Table of minimum direct gaps for crystals of three elements

Calculated values only: minimum direct gaps of 13 crystals of three elements, obtained with GPAW at the RPBE level. Before these calculations, all structures had been relaxed using PBE. Mean atomic masses come from the formulas, not from the calculations.

```
crystal,structure,mean atomic mass (u),minimum direct gap (eV)
Li6NCl3,I4/m,16.20,2.717
GeCO4,C2,24.77,2.625
ScAlN2,Pna2_1,24.99,3.124
AlGaO3,R3c,28.94,3.801
ZrTiO4,Pmc2_1,33.85,2.887
ZrGe3O8,C222,36.43,2.368
TlAsF6,R-3,49.16,4.613
GaIn3O6,R3,51.02,1.344
AgBiO2,Pmc2_1,87.21,0.983
PtPb3S8,R-3m,89.43,0.353
Ge2Bi2Te5,Cm,133.47,0.384
SnPbTe2,P4/mmm,145.28,0.160
Pb2TeSe,R-3m,155.24,0.748
```

Sorting by mean atomic mass puts the crystals roughly, but not strictly, in order of falling minimum direct gap. Not every pair fits. TlAsF6 has 49.16 u for the mean atomic mass and GeCO4 has 24.77 u, but the minimum direct gap of TlAsF6 (4.613 eV) is larger than that of GeCO4 (2.625 eV). Mean minimum direct gap: 0.420 eV for the 3 crystals that contain lead, 2.485 eV for all others.